Calculated net spin moment per atom and volume per atom of crystals of three elements

Here we collect the net spin moment per atom and volume per atom of 7 crystals of three elements. The values come from calculations with PBE, run in VASP 6.6.1.

```
crystal,structure,net moment per atom (μB),volume per atom (Å³)
TlNiPd,Pnma,0.0,16.35
CaFeSn,Imm2,0.3,22.67
MgV2O4,spinel,0.6,10.78
Fe2CoB,I-4,1.3,9.56
Li2Ni12As7,P-6,0.0,13.29
Ba3In2Fe3,P6_3/mmc,0.8,29.00
ZnGa11Co4,P2/m,0.0,15.86
```

Among these crystals, 3 contain iron. Their mean net spin moment per atom is 0.8 μB. For the rest it is 0.1 μB. Knowing the net spin moment per atom of a crystal here says little about its volume per atom.

With PBE, volumes tend to be slightly too large. The densities are then slightly too low.